### Density of states near the Fermi level and change in volume per atom across a set of point defects in crystals that contain oxygen

Each row of the table is one of 9 point defects in crystals that contain oxygen, and the columns give the density of states near the Fermi level and change in volume per atom. These numbers were not measured but calculated, with r2SCAN in GPAW 26.7.0.

```
crystal    crystal structure                      defect  DOS within 0.4 eV of the Fermi level (states/eV per atom)  change in volume (%)
CdO                rock salt                      25% In                                                       0.11                  2.40
TaWO4                   Cmmm                      25% Br                                                       0.38                 22.86
IrO2                P4_2/mnm   F-doped, cell of 24 atoms                                                       0.45                  1.11
Ti3NbO8                 Pmm2  Bi-doped, cell of 24 atoms                                                       0.31                  0.71
AgO                 P4_2/mmc                       25% N                                                       0.40                 -2.23
Ba2HfRuO6             P4/mmm                     8.33% F                                                       0.19                  1.28
NbPbO3      cubic perovskite                      25% In                                                       0.28                 -0.41
KRu2BiO6                Imm2                     16.7% N                                                       0.27                  0.53
RuWO4                   Cmmm                       25% P                                                       0.38                 24.47
```

The change in volume per atom spans a range from -2.23 % for AgO with 25% N up to 24.47 % for RuWO4 with 25% P. These are the smallest and largest values in the table. Sorting the crystals by density of states near the Fermi level does not bring any order into the change in volume per atom. In this table, the two properties are not clearly related.